For 12 crystals that contain selenium, the table reports the density and volume per atom as calculated with PBEsol in SIESTA. The calculations do not produce the mean atomic mass. The formula alone determines it.

| crystal | density (g/cm³) | mean atomic mass (u) | volume per atom (Å³) |
|---|---|---|---|
| PtSe (rock salt) | 12.665 | 137.03 | 17.966 |
| GaInSe2 (Pmn2_1) | 5.912 | 85.62 | 24.050 |
| CuSe (NiAs type) | 6.972 | 71.26 | 16.972 |
| SnPb4Se3S2 (R-3m) | 7.551 | 124.85 | 27.455 |
| Cd2SeS (P4/mmm) | 6.595 | 83.96 | 21.141 |
| CdCu2GeSe4 (I-42m) | 5.672 | 78.50 | 22.983 |
| RuSe4 (C2/m) | 6.537 | 83.39 | 21.184 |
| NaYSe2 (R-3m) | 4.478 | 67.46 | 25.016 |
| AgSe (zinc blende) | 5.973 | 93.42 | 25.970 |
| Mn2ZnSe4 (spinel) | 5.508 | 70.16 | 21.151 |
| Mg2Zn2SeS3 (Cm) | 3.319 | 44.32 | 22.172 |
| Ni2Pd2Te2SeS (P3m1) | 8.138 | 87.06 | 17.763 |

The table places PtSe at the top in density with 12.665 g/cm³ and Mg2Zn2SeS3 at the bottom with 3.319 g/cm³. In most pairs of crystals, the one with the higher mean atomic mass also has the higher density. Against the trend, the density of GaInSe2 is lower than that of CuSe, 5.912 g/cm³ against 6.972 g/cm³, although its mean atomic mass is higher, 85.62 u against 71.26 u. GaInSe2 has the heavier atoms, yet CuSe has the higher density. The reason is the larger volume per atom of GaInSe2, 24.050 Å³ compared with 16.972 Å³. Calculations of this kind do not show whether all of these crystals can be made. Some of them exist only on paper.